The 7 films that contain tellurium in the following table were each treated with PBEsol in VASP 6.6.1, and the table shows the calculated ionisation energy, mean nearest-neighbour distance and band gap.

\begin{tabular}{lrrrrr}
\hline
crystal & crystal structure & film & ionisation energy (eV) & mean nearest-neighbour distance (Å) & band gap (eV) \\
\hline
Mg3Te2S(11-20) & P3m1 & 10.9 Å & 5.70 & 2.578 & 2.26 \\
Cd2TeSe(11-20) & P3m1 & 4.5 Å & 5.72 & 2.614 & 2.20 \\
GaAgTeSe(11-20) & P3m1 & 3.8 Å & 5.72 & 2.497 & 1.73 \\
RbHfAgTe3(010) & P2\_1/m & 4.2 Å & 5.23 & 2.858 & 1.42 \\
ZnCd2Te3(010) & Imm2 & 20.2 Å & 5.15 & 2.686 & 1.11 \\
HgTe(100) & zinc blende & 9.2 Å & 4.90 & 2.764 & 0.61 \\
SnPb4Te4Se(11-20) & R3m & 6.8 Å & 4.53 & 2.893 & 0.43 \\
\hline
\end{tabular}

On the whole, the ionisation energy is lower where the mean nearest-neighbour distance is larger. The trend does not hold everywhere. Compare Cd2TeSe(11-20) and Mg3Te2S(11-20), with a mean nearest-neighbour distance of 2.614 Å and 2.578 Å respectively. Although Cd2TeSe(11-20) has the larger mean nearest-neighbour distance, its ionisation energy of 5.72 eV is higher than the 5.70 eV found for Mg3Te2S(11-20). SnPb4Te4Se(11-20) has the largest mean nearest-neighbour distance in the table, at 2.893 Å, whereas the smallest mean nearest-neighbour distance belongs to GaAgTeSe(11-20), at 2.497 Å.